We start with 7 crystals of space group P4/nmm that contain ruthenium. Their density of states near the Fermi level, c-axis product of resistivity and mean free path and Drude plasma energy were calculated with PBEsol in Quantum ESPRESSO 7.5, and the table shows the results. The mean atomic mass in the table is not a calculated result. It follows directly from the chemical formula.

| crystal | DOS within 0.2 eV of the Fermi level (states/eV per atom) | c-axis product of resistivity and mean free path (×10⁻¹⁶ Ω m²) | Drude plasma energy (eV) | mean atomic mass (u) |
|---|---|---|---|---|
| NiRu | 1.29 | 6.41 | 6.967 | 79.9 |
| RhRu | 1.04 | 5.15 | 8.992 | 102.0 |
| PdRu | 1.01 | 10.56 | 7.201 | 103.7 |
| IrRu | 0.87 | 4.76 | 9.576 | 146.6 |
| TaRuGe | 0.61 | 12.70 | 4.302 | 118.2 |
| TiRuGe | 0.45 | 23.93 | 3.251 | 73.9 |
| RuSiGe | 0.28 | 20.89 | 3.423 | 67.3 |

The Drude plasma energy runs against the c-axis product of resistivity and mean free path here. In most pairs of crystals, the one with the larger c-axis product of resistivity and mean free path has the lower Drude plasma energy. One exception is worth pointing out: PdRu has a larger c-axis product of resistivity and mean free path than NiRu (10.56 ×10⁻¹⁶ Ω m² against 6.41 ×10⁻¹⁶ Ω m²), but its Drude plasma energy is higher, 7.201 eV compared with 6.967 eV. IrRu stands out with the highest Drude plasma energy in the table (9.576 eV), while the lowest Drude plasma energy belongs to TiRuGe (3.251 eV).